## Summary of minimum direct gap, volume per atom and density for crystals of space group Pnma that contain germanium

Below are the minimum direct gap, volume per atom and density of 7 crystals of space group Pnma that contain germanium, as calculated using PBEsol in GPAW.

```
crystal   minimum direct gap (eV)  volume per atom (Å³)  density (g/cm³)
Ca2Ge                         0.2                  27.1             3.12
K3LiGe4                       1.1                  28.7             3.00
Rb3LiGe4                      1.0                  31.4             3.67
Cs3LiGe4                      1.1                  34.0             4.24
Na3LiGe4                      1.0                  23.2             3.28
Sr2Ge                         0.3                  32.6             4.21
SrCaGe                        0.4                  29.8             3.72
```

The data suggest that the volume per atom is generally larger for crystals with a higher density. Compare Na3LiGe4 with K3LiGe4: density 3.28 g/cm³ against 3.00 g/cm³, volume per atom 23.2 Å³ against 28.7 Å³. Here the higher density comes with a smaller volume per atom, contrary to the tendency. For reference, density is mean atomic mass over volume per atom. Taking u and Å³, the quotient times 1.6605 is the density in g/cm³. At the top of the range for volume per atom is Cs3LiGe4, with 34.0 Å³. At the bottom is Na3LiGe4, with 23.2 Å³.